Crystals that contain oxygen: transverse speed of sound, maximum zone-centre phonon frequency without LO shift, shear modulus and bulk modulus

The table lists transverse speed of sound, maximum zone-centre phonon frequency without LO shift, shear modulus and bulk modulus for 15 crystals that contain oxygen. All values were calculated with MACE-MPA-0 in MACE.

| crystal | structure | transverse speed of sound (km/s) | max. phonon at Γ, no LO shift (cm⁻¹) | shear modulus (GPa) | bulk modulus (GPa) |
|---|---|---|---|---|---|
| ZrTiPb2O6 | Pmm2 | 1.811 | 738.6 | 24 | 64 |
| KInP2O7 | C2 | 2.104 | 1046.4 | 13 | 26 |
| Zn2CdCoO4 | Pm | 2.332 | 499.5 | 31 | 115 |
| Ti2GeO6 | C2 | 2.518 | 882.3 | 17 | 19 |
| GdGa3O6 | Cm | 2.574 | 677.9 | 40 | 124 |
| BaSrLi8B4O12 | Cmmm | 3.230 | 1262.6 | 30 | 66 |
| AlGaCu2O4 | P-3m1 | 3.418 | 723.6 | 64 | 151 |
| Mg2HfSnO6 | R3 | 3.472 | 644.4 | 75 | 149 |
| BaSrZrTiO6 | F-43m | 3.721 | 773.0 | 76 | 158 |
| TiSiO4 | P-3m1 | 3.799 | 1086.3 | 27 | 110 |
| Zr3NbO8 | Pmmm | 3.823 | 637.0 | 89 | 240 |
| Li2TaSbO6 | R-3 | 3.903 | 812.5 | 96 | 136 |
| AlNO4 | P3_221 | 3.933 | 968.0 | 44 | 83 |
| W2MoO9 | Cmmm | 4.196 | 926.3 | 95 | 159 |
| LuYAl2O6 | P4/mmm | 4.455 | 807.5 | 136 | 197 |

Zr3NbO8 has the highest bulk modulus in the table, 240 GPa. Ti2GeO6 has the lowest bulk modulus, 19 GPa. Bulk modulus and shear modulus tend to rise together. Where the bulk modulus is higher, the shear modulus is mostly higher. An example that breaks the trend is BaSrZrTiO6, whose bulk modulus of 158 GPa is higher than the 136 GPa of Li2TaSbO6, but whose shear modulus of 76 GPa is lower than the 96 GPa of Li2TaSbO6. A further case runs against the trend. Zn2CdCoO4 has a higher bulk modulus than AlNO4 (115 GPa and 83 GPa). Even so, the shear modulus of Zn2CdCoO4 is lower than that of AlNO4 (31 GPa and 44 GPa).